**Calculated outward shift of the neighbours, maximum gap near the Fermi level, maximum atomic spin moment and defect formation energy for point defects in crystals that contain zinc**

The table lists outward shift of the neighbours, maximum gap near the Fermi level, maximum atomic spin moment and defect formation energy for 7 point defects in crystals that contain zinc, all calculated at the PBEsol level with GPAW 26.7.0.

```
crystal    crystal structure                                      defect  mean outward shift of neighbours (Å)  max. gap near the Fermi level (eV)  max. spin moment of an atom (μB)  defect formation energy (eV)
MnZnTe2                P-4m2                Mn vacancy, cell of 31 atoms                                 -0.17                               0.355                              3.94                          1.03
Zn2SeS                 P-4m2          Zn-on-S antisite, cell of 32 atoms                                  0.11                               1.148                              0.25                          4.75
ZnSe             zinc blende         Zn-on-Se antisite, cell of 32 atoms                                  0.04                               1.236                              0.25                          3.29
MgZn2O3                 C2/m  Zn vacancy (site 2 of 2), cell of 23 atoms                                  0.11                               1.908                              0.12                          4.30
ScZnInO4                 R3m                Zn vacancy, cell of 27 atoms                                  0.24                               1.956                              0.30                          5.86
ZnAl4CdO8                 Cm  Al vacancy (site 2 of 4), cell of 27 atoms                                  0.24                               1.961                              0.25                         10.75
K3ZnH5                I4/mcm  K vacancy (10-fold site), cell of 35 atoms                                  0.15                               3.665                              0.05                          3.36
```

Broadly, where the defect formation energy is higher, the outward shift of the neighbours is larger too. Compare the Zn-on-S antisite in Zn2SeS with the K vacancy in K3ZnH5. The defect formation energy of the Zn-on-S antisite in Zn2SeS is 4.75 eV, that of the K vacancy in K3ZnH5 3.36 eV, and yet the outward shift of the neighbours of the Zn-on-S antisite in Zn2SeS (0.11 Å) is smaller than that of the K vacancy in K3ZnH5 (0.15 Å). The 3 crystals that contain oxygen have a mean outward shift of the neighbours of 0.20 Å. The others average 0.03 Å. The defects are neutral. Their energies are for atoms exchanged with the pure elements.